### Calculated densities of states near the Fermi level of crystals that contain sulfur

Below are calculated values for 6 crystals that contain sulfur. The table gives the densities of states near the Fermi level, computed with LAK in VASP. All structures come from an earlier relaxation with r2SCAN+D3(BJ). The mean atomic mass column is not computed. It is fixed by the chemical formula.

```
crystal   structure  DOS within 0.2 eV of the Fermi level (states/eV per atom)  mean atomic mass (u)
Nb2WS6        P-6m2                                                       0.59                    62
TaSeS           R3m                                                       0.74                    97
TaS2            R3m                                                       0.73                    82
ReSeS           R3m                                                       0.88                    99
TaS2      CdI2 type                                                       0.49                    82
ReSnSeS3       P3m1                                                       0.34                    80
```

Crystals with a higher mean atomic mass mostly have a higher density of states near the Fermi level as well. TaS2 (CdI2 type) and Nb2WS6 break the tendency. With 82 u, TaS2 (CdI2 type) has a higher mean atomic mass than Nb2WS6, which has 62 u. Yet the density of states near the Fermi level of TaS2 (CdI2 type), 0.49 states/eV per atom, is lower than that of Nb2WS6, 0.59 states/eV per atom. ReSeS has the highest density of states near the Fermi level in the table, 0.88 states/eV per atom. ReSnSeS3 has the lowest, 0.34 states/eV per atom.